### Calculated density, band gap, effective hole mass and formation energy of crystals that contain phosphorus

All values in the table were calculated with PBEsol in the unnamed code and give the density, band gap, effective hole mass and formation energy of 10 crystals that contain phosphorus.

| crystal | structure | density (g/cm³) | band gap (eV) | hole mass (mₑ) | formation energy (eV/atom) |
|---|---|---|---|---|---|
| Al3AsP2 | Cm | 2.84 | 1.34 | 0.305 | -0.5274 |
| Al3As2P | Cmc2_1 | 3.29 | 1.70 | 0.338 | -0.4798 |
| Ga6As5P | Cm | 5.13 | 0.62 | 0.093 | -0.3252 |
| AlGa2SbP2 | Imm2 | 4.24 | 0.69 | 0.184 | -0.2769 |
| NaZnP | P6_3mc | 3.01 | 0.63 | 0.208 | -0.3585 |
| Mg3P2 | Ia-3 | 2.08 | 1.47 | 0.452 | -0.6593 |
| Mg2Ge2As3P | C2 | 3.91 | 0.93 | 0.173 | -0.2468 |
| Ga2BP3 | Cmc2_1 | 4.02 | 1.04 | 0.295 | -0.3339 |
| InP | zinc blende | 4.77 | 0.57 | 0.112 | -0.2093 |
| Ga7AsP6 | Cm | 4.34 | 1.39 | 0.192 | -0.3929 |

Of all entries, Ga6As5P has the highest density and Mg3P2 the lowest density, with 5.13 g/cm³ and 2.08 g/cm³. Where the effective hole mass is larger, the density is mostly lower. Compared with Mg2Ge2As3P, Ga7AsP6 has the larger effective hole mass (0.192 mₑ against 0.173 mₑ), yet its density is higher, at 4.34 g/cm³ against 3.91 g/cm³. The mean density is 4.43 g/cm³ for the 4 crystals that contain gallium and 3.32 g/cm³ for the others. PBEsol usually gives band gaps smaller than those measured.